The values in the table are computed ones: the band gaps of 12 crystals that contain arsenic, from PBE0@PBE runs in GPAW. The crystal structures were relaxed beforehand with PBE, a different method from the one used for these values. The mean atomic mass in the table is not a result of the calculations but follows directly from the formula.

| crystal | mean atomic mass (u) | band gap (eV) |
|---|---|---|
| Ga3As2P (P3m1) | 65.00 | 1.986 |
| SiAs2O5 (Cmc2_1) | 32.24 | 5.361 |
| K2Sn2SbAs (P3m1) | 85.38 | 0.735 |
| AlGa5As3P3 (Pm) | 57.77 | 2.427 |
| LiPd2AsO4 (P4/nmm) | 44.84 | 2.679 |
| AgAsO3 (C2/c) | 46.16 | 2.996 |
| Al6Sb2AsP3 (C2) | 47.77 | 2.070 |
| Al2AsP (P-4m2) | 39.96 | 2.557 |
| SbAsTe2S (C2/m) | 96.79 | 1.335 |
| Ga3SbAsP (Cm) | 72.80 | 1.423 |
| Ga3In3AsP5 (P3m1) | 65.29 | 1.419 |
| Al4SbAsP2 (Pmm2) | 45.82 | 1.809 |

Among these crystals, K2Sn2SbAs has the smallest band gap, 0.735 eV, while SiAs2O5 has the largest band gap, 5.361 eV. Crystals with a higher mean atomic mass tend to have a smaller band gap, though this is not a strict rule. The tendency does not hold for AlGa5As3P3 and Al4SbAsP2. The mean atomic mass of AlGa5As3P3 is higher, 57.77 u compared with 45.82 u, but its band gap, 2.427 eV, is larger than that of Al4SbAsP2, 1.809 eV. Likewise, AgAsO3 has a higher mean atomic mass than Al2AsP (46.16 u and 39.96 u), whereas its band gap, 2.996 eV, is larger than the 2.557 eV of Al2AsP. If we split the table into the 3 crystals that contain oxygen and the rest, the mean band gap comes out at 3.679 eV and 1.751 eV respectively.

Calculations of this kind do not tell us whether all of these crystals can actually be made. Some of them exist only on paper.